Computed outward shift of the neighbours, maximum gap near the Fermi level, maximum shift of a host atom and maximum atomic spin moment for point defects in crystals that contain nitrogen

Calculations with PBEsol, carried out in VASP, provide the outward shift of the neighbours, maximum gap near the Fermi level, maximum shift of a host atom and maximum atomic spin moment of the 9 point defects in crystals that contain nitrogen listed below.

| crystal | crystal structure | defect | mean outward shift of neighbours (Å) | max. gap near the Fermi level (eV) | max. shift of a host atom (Å) | max. spin moment of an atom (μB) |
|---|---|---|---|---|---|---|
| Ga2CdGeN4 | I-4 | Ga vacancy (site 1 of 2), cell of 31 atoms | 0.339 | 0.44 | 0.34 | 0.189 |
| Mg2SiSnN4 | I-4 | Mg-on-Si antisite, cell of 32 atoms | 0.259 | 1.95 | 0.26 | 0.236 |
| Ga3AlN4 | P-43m | Al vacancy, cell of 31 atoms | 0.225 | 1.67 | 0.23 | 0.420 |
| Sc4InN5 | R-3m | Sc vacancy (site 2 of 2), cell of 29 atoms | 0.160 | 1.11 | 0.16 | 0.083 |
| Mg3H3N | Pm-3m | N vacancy, cell of 55 atoms | 0.024 | 2.19 | 0.04 | 0.020 |
| AlBN2 | R3m | Al vacancy, cell of 27 atoms | 0.016 | 2.42 | 0.16 | 0.550 |
| SiGeN2O | P2_1 | Si vacancy, cell of 29 atoms | 0.016 | 2.81 | 0.36 | 0.674 |
| AlN | rock salt | N vacancy, +0.8% biaxial strain in the (111) plane, cell of 31 atoms | 0.000 | 3.07 | 0.02 | 0.031 |
| Ge2N2O | Cmc2_1 | Ge vacancy, cell of 29 atoms | -0.006 | 1.87 | 0.30 | 0.649 |

A tendency is apparent: where the maximum shift of a host atom is larger, the maximum atomic spin moment is usually larger as well. The tendency is not followed by the Ga vacancy in Ga2CdGeN4 and the Al vacancy in AlBN2. Here the Ga vacancy in Ga2CdGeN4 has the larger maximum shift of a host atom, 0.34 Å compared with 0.16 Å, while its maximum atomic spin moment of 0.189 μB is smaller than the value of 0.550 μB for the Al vacancy in AlBN2. For the 3 crystals in the table that contain germanium, the mean maximum shift of a host atom amounts to 0.33 Å. The remaining crystals average 0.15 Å. The maximum shift of a host atom ranges from 0.02 Å for the N vacancy in AlN to 0.36 Å for the Si vacancy in SiGeN2O.